Calculated values of transverse speed of sound, elastic constant C13 and elastic constant C44 for crystals that contain silver

For 12 crystals that contain silver, the transverse speed of sound, elastic constant C13 and elastic constant C44 were calculated with SevenNet-l3i5, using SevenNet, and are given in the following table.

| crystal | structure | transverse speed of sound (km/s) | C13 (GPa) | C44 (GPa) |
|---|---|---|---|---|
| Cs3K2AgSb2 | R-3m | 1.17 | 3.53 | 4.6 |
| Li3Ag | P6_3/mmc | 1.64 | 15.97 | 10.2 |
| In3AgP2Te2 | P-4m2 | 1.89 | 33.10 | 20.5 |
| RbIn6Ag4 | P-6m2 | 1.01 | 33.81 | 9.1 |
| AgHF2 | R-3m | 1.07 | 40.12 | 4.3 |
| Al3CuAg | P3m1 | 1.81 | 66.42 | 18.0 |
| InAg9SnSb | P4mm | 1.06 | 68.37 | 9.4 |
| Ag8OF3 | P-3m1 | 1.50 | 76.10 | 19.9 |
| AgAu2Sb | P-6m2 | 0.75 | 79.93 | 7.8 |
| TaNbAg2O6 | R3 | 1.70 | 93.60 | 17.3 |
| Zr4Ti4Ag3Au | I4mm | 2.03 | 96.76 | 38.5 |
| LaTiAgO4 | I4mm | 2.39 | 115.74 | 25.4 |

Of all crystals listed, LaTiAgO4 has the highest transverse speed of sound (2.39 km/s) and AgAu2Sb the lowest (0.75 km/s). Crystals with a higher elastic constant C44 tend to have a higher transverse speed of sound as well. Of RbIn6Ag4 and Cs3K2AgSb2, it is RbIn6Ag4 that has the higher elastic constant C44 (9.1 GPa, against 4.6 GPa for Cs3K2AgSb2). Its transverse speed of sound, however, is lower: 1.01 km/s against 1.17 km/s. Of the crystals listed, 3 contain antimony. Their mean transverse speed of sound is 0.99 km/s, while that of the others is 1.67 km/s.